Here we turn to 8 crystals that contain lead. Their elastic constant C11 and transverse speed of sound, as listed in the table, come from calculations with PET-OMat-S performed in UPET 0.3.1.

| crystal | C11 (GPa) | transverse speed of sound (km/s) |
|---|---|---|
| Fe12SnPbBi2 (P-6m2) | 116.7 | 2.08 |
| ThIrPb (P-62m) | 182.6 | 1.85 |
| Ti2MnPbO6 (R3) | 238.0 | 2.63 |
| CdPb2Te3 (P-3m1) | 53.4 | 1.27 |
| La5Pb3Br (P6_3/mcm) | 96.5 | 1.80 |
| HfPbO3 (cubic perovskite) | 321.1 | 2.95 |
| NiMoPb2O6 (Fm-3m) | 203.2 | 2.57 |
| GePb2C (P3m1) | 59.0 | 1.32 |

At the upper end of the elastic constant C11 values stands HfPbO3 with 321.1 GPa. The lower end is held by CdPb2Te3, with 53.4 GPa. Where the elastic constant C11 is higher, the transverse speed of sound is usually higher too.

The tendency is not without exceptions. Thus ThIrPb has a higher elastic constant C11 than Fe12SnPbBi2 (182.6 GPa against 116.7 GPa), yet its transverse speed of sound is lower: 1.85 km/s compared with 2.08 km/s. Taken together, the 3 crystals that contain oxygen reach a mean elastic constant C11 of 254.1 GPa. For the remaining crystals the mean is 101.6 GPa.